# Calculated net spin moments per atom of crystals that contain iron

For this exercise we take 9 crystals that contain iron and tabulate their net spin moments per atom, values that were calculated with AM05 using VASP. The calculations were done on structures relaxed beforehand with a separate method, PBEsol. The mean atomic mass is fixed by the formula, so it is not among the calculated results.

| crystal | structure | mean atomic mass (u) | net moment per atom (μB) |
|---|---|---|---|
| Fe9CoPd2 | P4/mmm | 64.5 | 2.21 |
| FeCo3 | Cu3Au type | 58.2 | 1.84 |
| MnFe4Co6Ni4Pd | Fmmm | 60.8 | 1.62 |
| Fe4CoPd5 | P4/mmm | 81.4 | 1.52 |
| Fe3Co6Si2Ge | P-3m1 | 54.2 | 1.31 |
| Fe3O4 | Fd-3m | 33.1 | 0.86 |
| Fe3Ni6Si2Ge | P-3m1 | 54.0 | 0.76 |
| Cr2FeO4 | spinel | 32.0 | 0.28 |
| Fe7Co | Fm-3m | 56.2 | 0.00 |

If we order the crystals by mean atomic mass, the net spin moment per atom mostly increases along the list, so a higher mean atomic mass tends to come with a larger net spin moment per atom. Fe7Co and Fe3O4 go against this tendency. Fe7Co has the higher mean atomic mass (56.2 u against 33.1 u), yet its net spin moment per atom is smaller: 0.00 μB against 0.86 μB.

Of all the crystals in the table, Fe9CoPd2 has the largest net spin moment per atom, 2.21 μB, and Fe7Co the smallest, 0.00 μB. Among the crystals, 3 contain palladium. Their mean net spin moment per atom is 1.78 μB, against 0.84 μB for the others. It should be kept in mind that such calculations cannot tell us whether every one of these crystals can be made. Some are known only on paper.